**Defect formation energy, maximum shift of a host atom and maximum gap near the Fermi level across point defects in crystals that contain carbon, as calculated**

Each of the 18 point defects in crystals that contain carbon in this table has its defect formation energy, maximum shift of a host atom and maximum gap near the Fermi level from a PBE calculation run in GPAW.

| crystal | crystal structure | defect | defect formation energy (eV) | max. shift of a host atom (Å) | max. gap near the Fermi level (eV) |
|---|---|---|---|---|---|
| NbGaC2 | P6_3mc | Nb interstitial, cell of 33 atoms | 1.03 | 0.32 | 0.2 |
| SrC2 | I4/mmm | H interstitial, cell of 25 atoms | 0.64 | 0.27 | 1.6 |
| KCaCO3F | P-6m2 | O vacancy, cell of 27 atoms | 4.56 | 0.24 | 3.3 |
| Si7SnC8 | Pm | H interstitial, cell of 33 atoms | 2.68 | 0.19 | 1.8 |
| K2CaC2O6 | R-3m | C vacancy, cell of 32 atoms | 7.82 | 0.72 | 3.3 |
| ZrSi5C6 | R3 | Si-on-C antisite (site 2 of 4), cell of 24 atoms | 3.12 | 0.32 | 0.9 |
| Si5Ge2C | I-4 | Li interstitial, cell of 33 atoms | 0.45 | 0.15 | 0.3 |
| Si3Ge2C5 | P3m1 | C-on-Ge antisite (site 1 of 2), cell of 40 atoms | 2.37 | 0.29 | 1.6 |
| Si2SnC3 | Cm | Sn vacancy (site 2 of 2), cell of 23 atoms | 4.72 | 0.24 | 0.4 |
| GeSiC2 | R3m | C vacancy (next to 3 Ge and 1 Si), cell of 27 atoms | 3.20 | 0.11 | 1.6 |
| Al4C3 | C2/m | Al vacancy (site 2 of 2), +1.2% biaxial strain in the (11-20) plane, cell of 27 atoms | 4.47 | 0.29 | 1.7 |
| Si3GeC4 | P3m1 | C vacancy (site 4 of 4), cell of 31 atoms | 3.88 | 0.12 | 0.2 |
| Si4GeC5 | Cm | Ge-on-C antisite (site 5 of 5), cell of 30 atoms | 4.05 | 0.28 | 0.9 |
| GeC7 | P-43m | Ge-on-C antisite (next to 3 C and 1 Ge), cell of 64 atoms | 5.15 | 0.27 | 1.6 |
| Si6GeC5 | P31m | Si-on-C antisite (site 1 of 2), cell of 36 atoms | 3.09 | 0.29 | 0.9 |
| SiC | P6_3mc | C-on-Si antisite (site 1 of 2), cell of 32 atoms | 3.28 | 0.21 | 2.0 |
| SnC | P6_3mc | Cu interstitial, cell of 33 atoms | 3.59 | 0.10 | 0.5 |
| Si5SnC6 | P3m1 | H interstitial, cell of 37 atoms | 2.22 | 0.16 | 1.2 |

In this table, maximum gap near the Fermi level and maximum shift of a host atom show no clear relation. At the top stands the C vacancy in K2CaC2O6, whose maximum shift of a host atom of 0.72 Å is the largest in the table. At the other end lies the Cu interstitial in SnC, at 0.10 Å. Each defect is neutral, and any atom added or removed is taken from or given to the pure element.